### Crystals of three elements: formation energy, mean nearest-neighbour distance and density

For 18 crystals of three elements, the formation energy, mean nearest-neighbour distance and density were calculated with MACE-MPA-0 in MACE 0.3.16. The results are listed in the table below. Unlike the calculated properties, the mean atomic mass requires nothing beyond the formula.

| crystal | formation energy (eV/atom) | mean atomic mass (u) | mean nearest-neighbour distance (Å) | density (g/cm³) |
|---|---|---|---|---|
| ScAl3O6 (Cm) | -3.193 | 22.2 | 1.8753 | 3.72 |
| HfNbO4 (I4_1/a) | -3.054 | 55.9 | 2.0196 | 8.30 |
| TiSi3O8 (R3m) | -2.980 | 21.7 | 1.6339 | 1.90 |
| Sr4PdO6 (R-3c) | -2.342 | 50.3 | 2.2687 | 5.48 |
| Ba3Te2Se (P-6m2) | -1.834 | 124.4 | 3.4617 | 4.91 |
| LiTiS2 (P-3m1) | -1.433 | 29.7 | 2.5016 | 3.09 |
| SiPb3O8 (Cmmm) | -1.351 | 64.8 | 1.9676 | 8.38 |
| Ti3NbC4 (R-3m) | -0.810 | 35.6 | 2.1829 | 5.64 |
| NaCu3O2 (R-3m) | -0.729 | 40.9 | 1.9044 | 4.60 |
| Fe3NiB4 (Cm) | -0.324 | 33.7 | 1.9549 | 7.14 |
| SnSeS (C2) | -0.320 | 76.6 | 2.4776 | 4.09 |
| Cd3Te2Se (P-6m2) | -0.314 | 111.9 | 2.9885 | 6.79 |
| AlGaTe5 (I-4) | -0.299 | 105.0 | 2.7312 | 5.29 |
| In2Au3Pd3 (R-3m) | -0.285 | 142.5 | 2.7871 | 13.23 |
| MnFe4Pt5 (P2/m) | -0.251 | 125.4 | 2.6824 | 14.63 |
| CoNi2Pt (Pmmm) | -0.030 | 92.8 | 2.5069 | 12.52 |
| Nb6CoCu (Pm-3) | 0.012 | 85.0 | 2.6121 | 8.54 |
| Si2SnC3 (P3m1) | 0.180 | 35.2 | 1.9327 | 4.70 |

Ba3Te2Se has the largest mean nearest-neighbour distance in the table (3.4617 Å). The smallest mean nearest-neighbour distance is found for TiSi3O8 (1.6339 Å). As a rule, a larger mean nearest-neighbour distance goes with a higher mean atomic mass, though not in every case.

The tendency does not hold for LiTiS2 and SiPb3O8. The mean nearest-neighbour distance of LiTiS2, 2.5016 Å, is larger than that of SiPb3O8, 1.9676 Å, but its mean atomic mass, 29.7 u, is lower than the 64.8 u of SiPb3O8. Although the mean nearest-neighbour distance of LiTiS2 (2.5016 Å) is close to that of CoNi2Pt (2.5069 Å), the mean atomic mass of LiTiS2 is 29.7 u, clearly different from the 92.8 u of CoNi2Pt.